This table lists formation energy and minimum direct gap for 8 crystals that contain silicon, all calculated with PBEsol in Quantum ESPRESSO.

```
crystal             formation energy (eV/atom)  minimum direct gap (eV)
Y2Si2O7 (P2_1/c)                         −3.33                    5.028
NaAlSi2O6 (C2/c)                         −2.84                    5.259
Cd2SiGeO6 (R3)                           −1.81                    2.131
Ag2SiO3 (Cmcm)                           −1.40                    0.969
MgSiN2 (P-6m2)                           −0.63                    0.697
SiGeSn2N4 (Pmc2_1)                       −0.32                    1.275
Si4Ge5Sn (Imm2)                           0.06                    0.212
SiSn (P3m1)                               0.12                    0.444
```

The range of formation energy runs from −3.33 eV/atom for Y2Si2O7 up to 0.12 eV/atom for SiSn. Crystals with a larger minimum direct gap mostly have a lower formation energy. NaAlSi2O6 and Y2Si2O7 don't follow the trend. The minimum direct gap of NaAlSi2O6 is 5.259 eV, that of Y2Si2O7 5.028 eV, yet NaAlSi2O6 has the higher formation energy: −2.84 eV/atom against −3.33 eV/atom.